**Point defects in crystals that contain selenium and their substitution energy and distance to the site's neighbours**

This table covers 11 point defects in crystals that contain selenium. For each, it gives the substitution energy and distance to the site's neighbours. We calculated them with LDA in CP2K 2026.2.

```
crystal     crystal structure                                                                defect  substitution energy (eV)  mean distance to neighbours (Å)
In3AgP2Se2              P-4m2                                            Si-doped, cell of 32 atoms                     1.317                           2.5223
Sn3TeSe2                P-3m1                                            Bi-doped, cell of 24 atoms                     0.902                           3.0570
Ge2SnTe2Se               P3m1                                            As-doped, cell of 24 atoms                     0.714                           2.7524
TiMoSeS3                 P3m1                                            Cl-doped, cell of 24 atoms                    -0.910                           2.4842
MoSnSe4                 P-6m2                                            As-doped, cell of 24 atoms                     0.896                           2.5711
CdHgSeS                  P3m1                                             P-doped, cell of 36 atoms                     1.776                           2.4576
ZrSeS                    C2/m                                             P-doped, cell of 36 atoms                     2.502                           2.5254
SnTeSe                      –                                     Fe-doped, sheet, cell of 24 atoms                     0.220                           2.4706
Mo2TeSe2S                P3m1  Cl-doped, +1.6% biaxial strain in the (0001) plane, cell of 24 atoms                    -0.527                           2.4485
Al2CdSe4                  I-4                                            Mg-doped, cell of 35 atoms                     1.136                           2.5607
Cu2HgSiSe4                I-4                                            In-doped, cell of 32 atoms                    -0.100                           2.5664
```

In this table, the distance to the site's neighbours of Bi-doped Sn3TeSe2 is the largest, at 3.0570 Å. That of Cl-doped Mo2TeSe2S is the smallest, at 2.4485 Å. The substitution energy and the distance to the site's neighbours appear unrelated in this table. Among these crystals, 4 contain tin. Their mean distance to the site's neighbours is 2.7128 Å. For the rest it is 2.5093 Å.